# Results for crystals of space group C2 that contain germanium: band gap and mean nearest-neighbour distance

For 8 crystals of space group C2 that contain germanium, the band gap and mean nearest-neighbour distance were calculated with r2SCAN using the unnamed plane-wave code, and the results are given below. The column for the mean atomic mass is derived from the chemical formula of each crystal.

\begin{tabular}{lrrr}
\hline
crystal & mean atomic mass (u) & band gap (eV) & mean nearest-neighbour distance (Å) \\
\hline
Ge3SnO8 & 39 & 3.5 & 1.763 \\
Ge3SnS8 & 49 & 2.7 & 2.239 \\
TiNiSi2Ge2 & 51 & 0.0 & 2.511 \\
Ti3TaSi6Ge2 & 53 & 0.0 & 2.552 \\
NbNiSi2Ge2 & 59 & 0.0 & 2.609 \\
HfTiSi3Ge & 64 & 0.0 & 2.606 \\
BeCu2GeTe2Se2 & 78 & 0.2 & 2.375 \\
Ge3SnSe8 & 81 & 1.9 & 2.382 \\
\hline
\end{tabular}

In general, a larger mean nearest-neighbour distance goes with a smaller band gap in this table, although the relation does not hold for every pair. One deviation is found for Ge3SnSe8 and BeCu2GeTe2Se2. The mean nearest-neighbour distance is 2.382 Å for Ge3SnSe8 and 2.375 Å for BeCu2GeTe2Se2, while the band gap is 1.9 eV and 0.2 eV, so the band gap of Ge3SnSe8 is larger despite its larger mean nearest-neighbour distance. Of the crystals listed, 3 contain tin. Their mean band gap is 2.7 eV, against 0.0 eV for the remaining entries.